### Calculated elastic constant C44 and maximum zone-centre phonon frequency without LO shift of crystals that contain zirconium

Below are 13 crystals that contain zirconium with their elastic constant C44 and maximum zone-centre phonon frequency without LO shift, each calculated with PET-OMAD-S using UPET 0.3.1.

```
crystal,structure,C44 (GPa),"max. phonon at Γ, no LO shift (cm⁻¹)"
ZrMoN2,P-3m1,222,839.57
ZrTa5C6,P-3m1,210,699.82
ZrNbWC3,P3m1,200,677.58
Zr3Ta2MoC6,P3m1,196,697.20
Zr2VC3,P-3m1,189,650.37
Zr2RuN3,P-3m1,165,577.76
ZrTi2C3,I4/mmm,131,674.92
Zr3MoN4,P-6m2,122,621.40
Zr5Al2C3,R-3m,84,576.63
Zr4AlGe,P-6m2,53,305.51
ZrTa3Si4C8,I-4m2,52,769.87
Zr4Pt7Ge6,Im-3m,48,247.03
ZrZnCu2,Heusler,48,224.05
```

If you sort the crystals by elastic constant C44, the maximum zone-centre phonon frequency without LO shift mostly increases along with it, though a few crystals break the pattern. One exception is Zr2VC3, with an elastic constant C44 of 189 GPa and a maximum zone-centre phonon frequency without LO shift of 650.37 cm⁻¹, compared with ZrTa3Si4C8, with an elastic constant C44 of 52 GPa and a maximum zone-centre phonon frequency without LO shift of 769.87 cm⁻¹. Its elastic constant C44 is higher, but its maximum zone-centre phonon frequency without LO shift is lower. In this table, ZrMoN2 has the highest maximum zone-centre phonon frequency without LO shift, at 839.57 cm⁻¹, and ZrZnCu2 the lowest, at 224.05 cm⁻¹. The 7 crystals that contain carbon have a mean maximum zone-centre phonon frequency without LO shift of 678.06 cm⁻¹, and the others one of 469.22 cm⁻¹.

Calculations of this kind do not show whether all of these crystals can be made. Some of them exist only on paper.